Linear thermal expansion coefficient at 300 K, Poisson's ratio, lattice thermal conductivity at 300 K and Grüneisen parameter across crystals of three elements

Using VASP 6.6.1 at the PBEsol level, we have calculated the linear thermal expansion coefficient at 300 K, Poisson's ratio, lattice thermal conductivity at 300 K and Grüneisen parameter of 10 crystals of three elements, and the table below sets them side by side.

| crystal | linear thermal expansion at 300 K (×10⁻⁶/K) | Poisson's ratio | lattice thermal conductivity at 300 K (W/(m K)) | Grüneisen parameter at 300 K |
|---|---|---|---|---|
| GaCuO2 (P6_3/mmc) | 6.7 | 0.34 | 26.38 | 1.08 |
| ZnCd2S3 (Imm2) | 4.9 | 0.35 | 10.91 | 0.59 |
| Mg3ZnS4 (P-43m) | 5.0 | 0.35 | 14.84 | 0.56 |
| K4BeP2 (R-3m) | 25.5 | 0.30 | 1.32 | 1.20 |
| InAlSb2 (P3m1) | 3.9 | 0.28 | 11.61 | 0.45 |
| Cd4Te3Se (P-43m) | 4.7 | 0.35 | 4.51 | 0.50 |
| MgSiAs2 (I-42d) | 2.9 | 0.31 | 11.61 | 0.34 |
| GaInP2 (P3m1) | 4.6 | 0.27 | 41.44 | 0.62 |
| MgZnO2 (R3m) | 4.7 | 0.35 | 41.86 | 0.70 |
| InCuSe2 (I-42d) | 6.7 | 0.34 | 7.68 | 0.76 |

In the table, K4BeP2 has the largest Grüneisen parameter and MgSiAs2 the smallest, with values of 1.20 and 0.34 respectively. We can see a general tendency here: where the linear thermal expansion coefficient at 300 K is larger, the Grüneisen parameter is mostly larger as well. The tendency does not hold for Mg3ZnS4 and MgZnO2. With a larger linear thermal expansion coefficient at 300 K (5.0 ×10⁻⁶/K against 4.7 ×10⁻⁶/K), Mg3ZnS4 still has a smaller Grüneisen parameter (0.56 against 0.70).